The following table holds calculated values. It gives the formation energy and mean nearest-neighbour distance for 13 crystals of space group R-3m that contain carbon. The calculations used PET-OMat-S in UPET. The column for mean atomic mass needs no calculation. It is taken from the chemical formula.

| crystal | formation energy (eV/atom) | mean nearest-neighbour distance (Å) | mean atomic mass (u) |
|---|---|---|---|
| SiC5N8 | 0.9493 | 1.451 | 14 |
| Ti2Fe4PbC | 0.3111 | 2.146 | 67 |
| TiCr4C5 | -0.0801 | 2.046 | 32 |
| Ta2SiC | -0.3917 | 2.322 | 100 |
| ZrWC2 | -0.4554 | 2.237 | 75 |
| Ta4WC5 | -0.4568 | 2.220 | 97 |
| Ti4C3 | -0.5589 | 2.080 | 33 |
| Ti2HC | -0.7243 | 2.134 | 27 |
| HfTa4C5 | -0.7331 | 2.245 | 96 |
| Ti2SiC | -0.7439 | 2.268 | 34 |
| Zr2SiC | -0.7507 | 2.447 | 56 |
| Hf2SiC | -0.7562 | 2.414 | 99 |
| Sc2CN | -1.0603 | 2.285 | 29 |

In most cases, the crystal with the larger mean nearest-neighbour distance has the lower formation energy. Compare Ta2SiC with Ti2HC. The mean nearest-neighbour distance is larger for Ta2SiC (2.322 Å against 2.134 Å). The formation energy is higher for Ta2SiC (-0.3917 eV/atom against -0.7243 eV/atom). This runs against the tendency.